**Values of maximum atomic spin moment and density of states near the Fermi level across crystals of space group P3m1**

This table holds the maximum atomic spin moment and density of states near the Fermi level for 14 crystals of space group P3m1. None of it is measured: the numbers were computed with LDA, using SIESTA. The crystal structures were relaxed beforehand with PBE, not with the method used for these values.

```
crystal,max. spin moment of an atom (μB),DOS within 0.2 eV of the Fermi level (states/eV per atom)
TiMoN2,0.00,0.44
TiWCN,0.00,0.58
Zn3CuO4,0.00,0.43
MgCd2CuO4,0.00,0.50
Ti2TaCN2,0.00,0.83
NiCuIr,0.45,1.25
TaCrN2,1.52,0.52
CoNiCu,1.56,1.13
Co2AgRu,1.66,1.00
ZrHfCrN3,1.97,0.34
HfTiCrN3,2.08,0.42
ZrTiCrN3,2.17,0.43
TiCrMoN3,2.22,0.49
FeCoNi,2.45,1.30
```

As far as this table goes, the maximum atomic spin moment and the density of states near the Fermi level are not related in any obvious way. The density of states near the Fermi level ranges from 0.34 states/eV per atom for ZrHfCrN3 up to 1.30 states/eV per atom for FeCoNi. If we take only the 3 crystals that contain nickel, the density of states near the Fermi level averages 1.23 states/eV per atom. Over the remaining crystals it averages 0.54 states/eV per atom.

Keep in mind that these calculations say nothing about whether every one of these crystals can actually be made. Some exist only on paper.